# Table of mean nearest-neighbour distance, longitudinal speed of sound and maximum zone-centre phonon frequency without LO shift for crystals of space group I4mm

This entry collects the mean nearest-neighbour distance, longitudinal speed of sound and maximum zone-centre phonon frequency without LO shift of 10 crystals of space group I4mm. The values are results of SevenNet-0 calculations performed with SevenNet 0.13.0.

| crystal | mean nearest-neighbour distance (Å) | longitudinal speed of sound (km/s) | max. phonon at Γ, no LO shift (cm⁻¹) |
|---|---|---|---|
| BaIn2AuGe | 2.91 | 2.52 | 132 |
| La4BiSb | 3.33 | 3.14 | 107 |
| LaAl3Hg | 2.79 | 3.78 | 328 |
| BaFe2AsP | 2.46 | 4.17 | 342 |
| BaSrIrO4 | 2.19 | 4.57 | 509 |
| TiTaMo | 2.77 | 4.67 | 200 |
| ScIrSi3 | 2.46 | 4.91 | 426 |
| CoNiRuSi6 | 2.35 | 5.79 | 361 |
| YScInN3 | 2.30 | 6.80 | 522 |
| CaLaAlO4 | 2.06 | 6.90 | 689 |

As a rule, the maximum zone-centre phonon frequency without LO shift and the longitudinal speed of sound rise together in this table, although individual crystals may depart from this. Compare BaFe2AsP and TiTaMo: the maximum zone-centre phonon frequency without LO shift is higher for BaFe2AsP (342 cm⁻¹ against 200 cm⁻¹), whereas the longitudinal speed of sound of BaFe2AsP is lower (4.17 km/s against 4.67 km/s). This does not follow the tendency. A further exception is found in BaSrIrO4 and CoNiRuSi6: BaSrIrO4 has the higher maximum zone-centre phonon frequency without LO shift (509 cm⁻¹ against 361 cm⁻¹), yet its longitudinal speed of sound (4.57 km/s) is lower than that of CoNiRuSi6 (5.79 km/s).